Computed electron affinity, ionisation energy and mean nearest-neighbour distance for a set of sheets that contain titanium

Using PBEsol calculations run in SIESTA, the electron affinity, ionisation energy and mean nearest-neighbour distance were determined for 6 sheets that contain titanium. The results are shown below.

| crystal | electron affinity (eV) | ionisation energy (eV) | mean nearest-neighbour distance (Å) |
|---|---|---|---|
| TiSn2S6 | 5.76 | 6.24 | 2.5035 |
| TiBrN | 5.68 | 6.18 | 2.1976 |
| Hf2TiS6 | 5.55 | 6.03 | 2.4682 |
| ZrHf2Ti2S10 | 5.50 | 6.01 | 2.4550 |
| TiS2 | 5.65 | 5.75 | 2.4134 |
| Hf2TiSe6 | 5.33 | 5.35 | 2.6073 |

- Among all entries, the highest ionisation energy is found for TiSn2S6 and the lowest ionisation energy for Hf2TiSe6, with values of 6.24 eV and 5.35 eV respectively.
- The ionisation energy and the electron affinity broadly rise together. Where the ionisation energy is higher, the electron affinity is usually larger too.
- The trend does not hold for every pair. For Hf2TiS6 the ionisation energy is 6.03 eV, higher than the 5.75 eV of TiS2, but the electron affinity of Hf2TiS6 is 5.55 eV, which is smaller than the 5.65 eV found for TiS2.